### Results for crystals of space group Pmn2_1: estimated Vickers hardness, Poisson's ratio and mean nearest-neighbour distance

We calculated the estimated Vickers hardness, Poisson's ratio and mean nearest-neighbour distance of 6 crystals of space group Pmn2_1 with PET-MAD-S 1.6, using UPET 0.3.1, and collect the results here.

```
crystal     estimated Vickers hardness (GPa)  Poisson's ratio  mean nearest-neighbour distance (Å)
In3AsP2                                  4.2            0.302                                 2.57
Al2SbAs                                  5.1            0.258                                 2.52
Ga2InSbAsP                               4.9            0.262                                 2.48
GaAlAs2                                  6.0            0.252                                 2.46
GaAlP2                                   7.4            0.249                                 2.36
GaAlN2                                  17.9            0.246                                 1.90
```

Sorted by estimated Vickers hardness, the crystals stand in exactly the reverse order of their sorting by Poisson's ratio, without exception. In this table, In3AsP2 has the highest Poisson's ratio, at 0.302, and GaAlN2 the lowest, at 0.246.